Crystals of space group R-3: computed Young's modulus and lattice parameter c

This memo covers 8 crystals of space group R-3. For each one the table gives Young's modulus and lattice parameter c, as calculated with PBEsol in CP2K.

```
crystal   Young's modulus (GPa)    c (Å)
Al3GaO6                     270  13.9527
Al3InO6                     236  15.3321
CaSnO3                      147  15.3303
CdSnO3                      117  14.9768
AlGaS3                      101  16.4848
AlGaSe3                      61  17.5233
CaHgC2O6                     59  16.7494
PdSnBr6                      29  18.6650
```

In most cases a higher Young's modulus goes along with a smaller lattice parameter c. The trend breaks for Al3InO6 and CdSnO3. With 236 GPa against 117 GPa, the Young's modulus of Al3InO6 is higher, while its lattice parameter c of 15.3321 Å is larger than the 14.9768 Å of CdSnO3. Crystals that contain oxygen (5 of them) average 166 GPa in Young's modulus, compared with 64 GPa for the remainder.